### Work function, mean nearest-neighbour distance and density of states near the Fermi level for a set of films with (001) faces that contain silicon

We calculated the work function, mean nearest-neighbour distance and density of states near the Fermi level for 15 films with (001) faces that contain silicon and collected the results in the table below. The method was LDA, and the program was GPAW 26.7.0.

```
crystal         crystal structure                     film  work function (eV)  mean nearest-neighbour distance (Å)  DOS within 0.2 eV of the Fermi level (states/eV per atom)
MoSi2(001)                 I4/mmm                   15.6 Å                4.61                                2.541                                                      0.260
AlMoSi(001)                     –   8 Å, Al at the surface                3.51                                2.571                                                      0.730
TiVSi4(001)                  P2/c                    5.8 Å                4.87                                2.420                                                      0.647
WSiGe(001)                   Cmcm                    4.6 Å                4.85                                2.544                                                      0.908
VSi2(001)                       –   10 Å, V at the surface                4.41                                2.430                                                      0.787
W3Si4Ge2(001)                C2/m                   13.7 Å                4.59                                2.543                                                      0.523
Hf2V3Si10(001)                  –  10 Å, Hf at the surface                3.48                                2.472                                                      0.609
TiSiGe(001)                  C2/c                   10.7 Å                4.12                                2.528                                                      0.628
MoSiGe(001)                     –   8 Å, Ge at the surface                4.65                                2.579                                                      0.582
TiSi2(001)                   Cmcm                   10.6 Å                4.64                                2.445                                                      0.327
NbSi2(001)                 I4/mmm                   12.2 Å                4.37                                2.552                                                      0.359
MoSiAs(001)                     –   8 Å, As at the surface                4.92                                2.595                                                      0.693
SiC(001)                rock salt                   12.2 Å                4.80                                2.004                                                      0.228
Ta2V3Si10(001)                  –  10 Å, Ta at the surface                4.14                                2.468                                                      0.642
HfSi(001)                    Pnma                   12.9 Å                4.28                                2.529                                                      0.605
```

We also compared the density of states near the Fermi level with the mean nearest-neighbour distance, but in this table the two showed no clear relation. The density of states near the Fermi level was highest for WSiGe(001) at 0.908 states/eV per atom and lowest for SiC(001) at 0.228 states/eV per atom.